**Point defects in crystals that contain lanthanum: density of states near the Fermi level and substitution energy**

Below you'll find density of states near the Fermi level and substitution energy for 7 point defects in crystals that contain lanthanum. These are calculated values (PBE, run in the unnamed code).

```
crystal	crystal structure	defect	DOS within 0.4 eV of the Fermi level (states/eV per atom)	substitution energy (eV)
La6In2CO	P4/mmm	N-doped, cell of 40 atoms	0.66	2.8
LaNi2SiSn	I4mm	Ga-doped, cell of 25 atoms	0.74	0.4
LaTe	rock salt	Sc-doped, cell of 32 atoms	0.76	1.3
LaCu2Ge2	I4/mmm	Au-doped, cell of 25 atoms	0.28	-0.1
La2C3	I-43d	P-doped, cell of 40 atoms	0.55	-1.2
La3Ga2In3Tl	P3	Cd-doped, cell of 27 atoms	0.66	0.5
La3Sn4	Cmcm	Ge-doped, cell of 28 atoms	0.52	0.0
```

As a rule, a higher density of states near the Fermi level goes along with a higher substitution energy in this table, though it doesn't hold for every pair. One exception is Ga-doped LaNi2SiSn compared with N-doped La6In2CO: the density of states near the Fermi level of Ga-doped LaNi2SiSn is higher (0.74 states/eV per atom against 0.66 states/eV per atom), but its substitution energy is lower, at 0.4 eV against 2.8 eV. The density of states near the Fermi level ranges from 0.28 states/eV per atom for Au-doped LaCu2Ge2 up to 0.76 states/eV per atom for Sc-doped LaTe.

All defects here are neutral. Their energies assume atoms are exchanged with the pure elements.